### Distance to the site's neighbours and maximum gap near the Fermi level in vanadium-doped crystals that contain selenium, computed values

Here you find calculated distance to the site's neighbours and maximum gap near the Fermi level for 7 vanadium-doped crystals that contain selenium. The method is GFN1-xTB, and the program is tblite.

```
crystal    crystal structure                                                             defect  mean distance to neighbours (Å)  max. gap near the Fermi level (eV)
WMoSeS3                 P3m1                                          V-doped, cell of 24 atoms                            2.380                                0.38
WSeS                   P-6m2                                          V-doped, cell of 24 atoms                            2.393                                0.53
WSe2                       –                                   V-doped, sheet, cell of 36 atoms                            2.438                                1.01
WMoSe2S2               P-6m2                                          V-doped, cell of 24 atoms                            2.422                                0.69
W2SeS3                  P3m1  V-doped, +1% biaxial strain in the (0001) plane, cell of 24 atoms                            2.383                                0.58
WMo2SeS5                P3m1                                          V-doped, cell of 36 atoms                            2.408                                0.53
W2Mo2SeS7                 Cm                                          V-doped, cell of 24 atoms                            2.395                                0.59
```

V-doped WMoSeS3 has the smallest distance to the site's neighbours of all entries. V-doped WSe2 has the largest distance to the site's neighbours. As a rule, a larger maximum gap near the Fermi level comes with a larger distance to the site's neighbours. There may be exceptions. Not all crystals follow it. V-doped W2SeS3 has a larger maximum gap near the Fermi level than V-doped WMo2SeS5, 0.58 eV versus 0.53 eV. Its distance to the site's neighbours, however, is smaller: 2.383 Å versus 2.408 Å.